## Table of density, bulk modulus and lattice parameter a, crystals of space group P6_3mc that contain tellurium

For 6 crystals of space group P6_3mc that contain tellurium, the density, bulk modulus and lattice parameter a were calculated in CP2K with LDA. The results are tabulated here. The mean atomic mass requires no calculation beyond the formula.

| crystal | mean atomic mass (u) | density (g/cm³) | bulk modulus (GPa) | a (Å) |
|---|---|---|---|---|
| MoTeSe | 100.8 | 7.6 | 50.1 | 3.3897 |
| HgZnTe2 | 130.3 | 7.1 | 49.5 | 4.4112 |
| SnTe2 | 124.6 | 6.9 | 48.5 | 4.1672 |
| ZnPbTe2 | 131.9 | 6.7 | 26.5 | 4.2600 |
| In2TeSe | 109.1 | 5.8 | 26.8 | 4.1313 |
| Al2TeSe | 65.1 | 4.0 | 28.7 | 3.8746 |

A higher mean atomic mass mostly goes with a larger lattice parameter a in this table. MoTeSe runs against this: its mean atomic mass is higher than that of Al2TeSe (100.8 u against 65.1 u), yet its lattice parameter a is smaller (3.3897 Å against 3.8746 Å). Averaged over the 3 crystals that contain selenium, the lattice parameter a is 3.7985 Å. Averaged over the others, it is 4.2795 Å. For HgZnTe2 the lattice parameter a is 4.4112 Å, the largest lattice parameter a listed. For MoTeSe it is 3.3897 Å, the smallest lattice parameter a listed.

With LDA, expect slightly smaller volumes than measured and correspondingly slightly higher densities.